**Results for crystals that contain silicon: formation energy and volume per atom**

Here we turn to 11 crystals that contain silicon. Their formation energy and volume per atom, as listed in the table, come from calculations with PBEsol performed in VASP 6.6.1.

| crystal | structure | formation energy (eV/atom) | volume per atom (Å³) |
|---|---|---|---|
| SiGe6Sn3 | R3m | 0.06 | 26.0 |
| CdAgAuSiSe4 | I-4 | -0.25 | 24.9 |
| Li3La3Si4 | Amm2 | -0.26 | 22.1 |
| Si9Ge | Cm | 0.00 | 20.3 |
| Zn3Si2GeP6 | C2 | -0.24 | 19.0 |
| TiPt7Si8 | Pm | -0.72 | 14.9 |
| NbReSi | P-62m | -0.56 | 14.7 |
| HfTiTaSi6 | P2 | -0.61 | 14.6 |
| TaPtSi2 | P4/mmm | -0.47 | 14.4 |
| PdSi | Pmmn | -0.59 | 13.9 |
| SiGeSnPbO8 | Imm2 | -1.70 | 10.8 |

Of the crystals listed, SiGe6Sn3 has the largest volume per atom, at 26.0 Å³, and SiGeSnPbO8 the smallest, at 10.8 Å³. The table shows a general tendency for the volume per atom to rise with the formation energy, even if individual crystals depart from it. The tendency is not without exceptions. Thus TaPtSi2 has a higher formation energy than TiPt7Si8 (-0.47 eV/atom against -0.72 eV/atom), yet its volume per atom is smaller: 14.4 Å³ compared with 14.9 Å³.